## Lattice parameter c and formation energy of crystals of space group I-4m2 that contain tellurium

Below, 7 crystals of space group I-4m2 that contain tellurium with their lattice parameter c and formation energy, each value calculated at the AM05 level in VASP.

```
crystal        c (Å)  formation energy (eV/atom)
GeSb2Te4     11.9222                      −0.011
GeBi2Te4     12.0987                      −0.057
PbBi2Te4     12.5810                      −0.151
SnBi2Te4     12.4017                      −0.137
GeBi2Te2Se2  11.9976                      −0.109
GeSb2Te2Se2  11.8255                      −0.064
Sc2GeTe2Se2  11.4547                      −0.963
```

I see no consistent connection between formation energy and lattice parameter c in these data.